The Fermi velocity, density of states near the Fermi level, lattice parameter a and density of 8 crystals of the NiAs type are listed in the table below. All values were calculated with r2SCAN in the unnamed plane-wave code.

| crystal | mean Fermi velocity (×10⁵ m/s) | DOS within 0.2 eV of the Fermi level (states/eV per atom) | a (Å) | density (g/cm³) |
|---|---|---|---|---|
| ThSi | 3.863 | 0.7 | 4.22 | 7.6 |
| SnPb | 10.437 | 0.5 | 4.48 | 8.5 |
| PtGe | 8.357 | 0.4 | 3.83 | 13.0 |
| ZnTe | 5.019 | 0.3 | 4.05 | 6.8 |
| AlSb | 8.489 | 0.3 | 4.14 | 5.3 |
| NbTe | 4.601 | 0.7 | 3.69 | 8.4 |
| CuBi | 8.788 | 0.4 | 4.36 | 10.6 |
| LaH | 3.249 | 0.6 | 3.51 | 6.4 |

Values of the lattice parameter a range from 3.51 Å for LaH to 4.48 Å for SnPb. A broad positive relation between lattice parameter a and Fermi velocity is seen: the crystals with a larger lattice parameter a mostly show a higher Fermi velocity. One deviation is seen for ThSi compared with PtGe: the lattice parameter a is larger for ThSi (4.22 Å) than for PtGe (3.83 Å), whereas the Fermi velocity of ThSi (3.863 ×10⁵ m/s) is lower than that of PtGe (8.357 ×10⁵ m/s).